Table of minimum optical phonon frequency, formation energy and volume per atom for crystals that contain lead

Each of the 13 crystals that contain lead in the table was calculated with SevenNet-l3i5 in SevenNet, and the columns give the resulting minimum optical phonon frequency, formation energy and volume per atom.

| crystal | structure | min. optical phonon at Γ (cm⁻¹) | formation energy (eV/atom) | volume per atom (Å³) |
|---|---|---|---|---|
| Ru4SiPb | P-6m2 | -105.1 | 0.286 | 15.161 |
| Cd2PbSe2S | I-4m2 | 24.7 | -0.540 | 31.970 |
| Pb4SeS3 | C2/m | 23.1 | -0.546 | 27.835 |
| SiGePb2O8 | Cmm2 | 74.9 | -1.349 | 11.609 |
| BaCaPb2O6 | P4/mmm | -183.8 | -1.573 | 15.925 |
| SrHfPb2O6 | Fm-3m | -213.6 | -1.673 | 17.093 |
| CaAlPbBiO6 | F-43m | -208.1 | -1.755 | 12.904 |
| BaSn2PbO6 | P4/mmm | -81.2 | -1.764 | 14.387 |
| Zr2SnPbO6 | P4/mmm | -164.3 | -2.321 | 14.849 |
| ZrTiPb2O6 | Fm-3m | -140.0 | -2.337 | 13.636 |
| Hf2GePbO6 | P4/mmm | -213.6 | -2.353 | 14.036 |
| ZrAl2PbO6 | I-42m | -209.5 | -2.530 | 10.593 |
| Ba3Ti2PbO9 | Amm2 | -304.5 | -2.602 | 14.254 |

The highest minimum optical phonon frequency in the table belongs to SiGePb2O8 (74.9 cm⁻¹), the lowest to Ba3Ti2PbO9 (-304.5 cm⁻¹). Where the minimum optical phonon frequency is higher, the formation energy is usually higher too. ZrTiPb2O6 has a higher minimum optical phonon frequency than SrHfPb2O6 (-140.0 cm⁻¹ against -213.6 cm⁻¹), yet its formation energy is lower: -2.337 eV/atom against -1.673 eV/atom. A mean minimum optical phonon frequency of -164.4 cm⁻¹ holds for the 10 crystals that contain oxygen, and a mean of -19.1 cm⁻¹ for all others. Entries with a negative sign represent imaginary phonon frequencies. Their presence means the structure, in this form, is not dynamically stable.